The table below lists the formation energy and net spin moment per atom outside the frozen 4f shells of 8 crystals of four elements, all calculated with PBE+U in VASP.

```
crystal,structure,formation energy (eV/atom),"net moment per atom, without frozen 4f (μB)"
Ba2Nd2Fe4O11,Cmmm,-2.59,0.000
Nd2NiPtO6,P2_1/c,-2.51,0.200
HoCrTeO6,P-31c,-2.55,0.333
Nd3EuCo3Ge8,Pmm2,-0.60,0.466
BaTbMn2O6,Cmmm,-2.72,0.700
EuHoGa5Pd3,Cmc2_1,-0.66,0.712
EuDyNi2Pb,P4_2/mnm,-0.30,1.395
PrGdReB2,Pnma,-0.06,1.483
```

As a rule, crystals with a higher formation energy also have a larger net spin moment per atom outside the frozen 4f shells, though there are exceptions. Compare Nd2NiPtO6 with BaTbMn2O6. Although Nd2NiPtO6 has the higher formation energy of the two (-2.51 eV/atom and -2.72 eV/atom), its net spin moment per atom outside the frozen 4f shells of 0.200 μB is smaller than the 0.700 μB of BaTbMn2O6. The largest net spin moment per atom outside the frozen 4f shells in this table is that of PrGdReB2, 1.483 μB, while the smallest is that of Ba2Nd2Fe4O11, 0.000 μB. If we pick out the 4 crystals that contain oxygen, their average net spin moment per atom outside the frozen 4f shells is 0.308 μB. For the others, it is 1.014 μB.